### Table of band gaps for crystals that contain oxygen

This table reports the band gaps of 10 crystals that contain oxygen, calculated with vdW-DF using SIESTA 5.4.2. The geometries used here come from an earlier relaxation with LDA. Mean atomic masses were obtained from the formulas and are not outputs of the calculations.

| crystal | band gap (eV) | mean atomic mass (u) |
|---|---|---|
| HfVO4 (P-4m2) | 0.00 | 48.90 |
| Li2MnO3 (C2/m) | 1.91 | 19.47 |
| Ba2SrTi3O9 (P4mm) | 1.91 | 43.32 |
| HfTiO4 (P-4m2) | 2.48 | 48.39 |
| HfTiO4 (Pc) | 3.00 | 48.39 |
| NaInW2O8 (P2) | 3.07 | 52.79 |
| BaSrZr2O6 (Pmm2) | 3.38 | 50.34 |
| CaO (rock salt) | 3.76 | 28.04 |
| LiNbO3 (R-3) | 3.96 | 29.57 |
| ZrHfO4 (P-4m2) | 4.31 | 55.62 |

At the upper end of the range of band gap lies ZrHfO4 with 4.31 eV, and at the lower end HfVO4 with 0.00 eV. For these entries, knowing the band gap does not allow the mean atomic mass to be judged in any clear way.

These calculations do not establish that all of the crystals can be made, and some of them exist only on paper.